## Density, maximum zone-centre phonon frequency without LO shift, minimum optical phonon frequency and mean nearest-neighbour distance of crystals that contain fluorine

We calculated the density, maximum zone-centre phonon frequency without LO shift, minimum optical phonon frequency and mean nearest-neighbour distance of 6 crystals that contain fluorine. The method was PET-OMat-S. The program was UPET 0.3.1. The results are collected in the table below.

<table>
<tr><th>crystal</th><th>structure</th><th>density (g/cm³)</th><th>max. phonon at Γ, no LO shift (cm⁻¹)</th><th>min. optical phonon at Γ (cm⁻¹)</th><th>mean nearest-neighbour distance (Å)</th></tr>
<tr><td>Li2CrF6</td><td>P4_2/mnm</td><td>3.063</td><td>678.8</td><td>67.68</td><td>1.90</td></tr>
<tr><td>Cs4Ni3HgF12</td><td>R-3m</td><td>5.280</td><td>444.1</td><td>48.16</td><td>2.27</td></tr>
<tr><td>Rb4CrPtF12</td><td>R-3m</td><td>4.024</td><td>617.8</td><td>29.27</td><td>2.18</td></tr>
<tr><td>ScHg2Se3F</td><td>P-6m2</td><td>7.961</td><td>272.1</td><td>−63.30</td><td>2.70</td></tr>
<tr><td>CaMnI2F2</td><td>R-3m</td><td>3.106</td><td>420.1</td><td>−91.94</td><td>2.36</td></tr>
<tr><td>NaVAgF6</td><td>F-43m</td><td>3.140</td><td>561.6</td><td>−112.64</td><td>2.07</td></tr>
</table>

Now compare the maximum zone-centre phonon frequency without LO shift with the mean nearest-neighbour distance. Crystals with a higher maximum zone-centre phonon frequency without LO shift mostly have a smaller mean nearest-neighbour distance. This is a tendency, not a strict rule. Be careful with this trend. For Rb4CrPtF12, the maximum zone-centre phonon frequency without LO shift is 617.8 cm⁻¹ and the mean nearest-neighbour distance is 2.18 Å. For NaVAgF6, the maximum zone-centre phonon frequency without LO shift is 561.6 cm⁻¹ and the mean nearest-neighbour distance is 2.07 Å. Here the higher maximum zone-centre phonon frequency without LO shift comes with a mean nearest-neighbour distance that is larger. The mean nearest-neighbour distance is largest for ScHg2Se3F. Its value is 2.70 Å. The mean nearest-neighbour distance is smallest for Li2CrF6. Its value is 1.90 Å. A phonon frequency can come out imaginary. In this table such a frequency is shown with a minus sign. So a negative entry means that this form of the structure is not stable.